# Density of states near the Fermi level, minimum optical phonon frequency, mean nearest-neighbour distance and maximum zone-centre phonon frequency without LO shift of crystals of space group P-6m2

Using PBE in SIESTA 5.4.2, we computed the density of states near the Fermi level, minimum optical phonon frequency, mean nearest-neighbour distance and maximum zone-centre phonon frequency without LO shift of 11 crystals of space group P-6m2. The table summarizes what came out.

| crystal | DOS within 0.2 eV of the Fermi level (states/eV per atom) | min. optical phonon at Γ (cm⁻¹) | mean nearest-neighbour distance (Å) | max. phonon at Γ, no LO shift (cm⁻¹) |
|---|---|---|---|---|
| MgCuO2 | 0.48 | 214 | 2.0480 | 515.2 |
| TiMoSi2 | 0.47 | 172 | 2.5927 | 418.9 |
| TiNb2N3 | 0.42 | 162 | 2.2039 | 607.1 |
| ZnCuO2 | 0.52 | 148 | 2.0229 | 444.0 |
| Ti4TeSe3 | 0.70 | 94 | 2.6520 | 254.9 |
| BaPtSb | 0.70 | 60 | 2.9982 | 166.0 |
| BaInPt | 0.75 | 48 | 3.0305 | 150.1 |
| La2Co2I | 0.89 | 48 | 2.8415 | 257.6 |
| BaHgBi | 0.81 | −38 | 3.2636 | 100.4 |
| LaPtSb | 0.40 | −52 | 2.9164 | 182.8 |
| Li6SeC | 0.10 | −66 | 2.2115 | 532.5 |

The largest mean nearest-neighbour distance in the table belongs to BaHgBi, and the smallest mean nearest-neighbour distance belongs to ZnCuO2. The table shows an inverse tendency between mean nearest-neighbour distance and maximum zone-centre phonon frequency without LO shift. A larger mean nearest-neighbour distance mostly comes with a lower maximum zone-centre phonon frequency without LO shift. TiNb2N3 and ZnCuO2 go against this tendency. The mean nearest-neighbour distance of TiNb2N3 (2.2039 Å) is larger than that of ZnCuO2 (2.0229 Å), yet its maximum zone-centre phonon frequency without LO shift (607.1 cm⁻¹) is higher than the maximum zone-centre phonon frequency without LO shift of ZnCuO2 (444.0 cm⁻¹). The phonon frequencies are listed in the table. Where a value is negative, the frequency is in fact imaginary, and the structure is not stable in the form shown.